Table of calculated band gaps: crystals of space group R-3m that contain oxygen

The following table gives the band gaps of 9 crystals of space group R-3m that contain oxygen, as calculated in GPAW 26.7.0 with HSE06@PBE. Structural relaxation was done in advance with LDA, and these calculations start from the relaxed structures. The mean atomic mass in the table is not a result of the calculations. It follows directly from the formula.

| crystal | mean atomic mass (u) | band gap (eV) |
|---|---|---|
| RbKSn2O3 | 58.57 | 1.5 |
| LaAgO2 | 69.69 | 3.3 |
| SrCdO2 | 58.01 | 3.4 |
| BaSrO2 | 64.24 | 4.0 |
| SrCaO2 | 39.92 | 5.2 |
| KLaO2 | 52.50 | 5.3 |
| SrMgO2 | 35.98 | 5.4 |
| NaLaO2 | 48.47 | 5.7 |
| LiAlO2 | 16.48 | 8.7 |

The mean atomic mass and the band gap mostly move in opposite directions. A crystal with a higher mean atomic mass usually has a smaller band gap. One exception: LaAgO2 has a higher mean atomic mass than RbKSn2O3 (69.69 u against 58.57 u), while the band gap of LaAgO2 is larger (3.3 eV against 1.5 eV).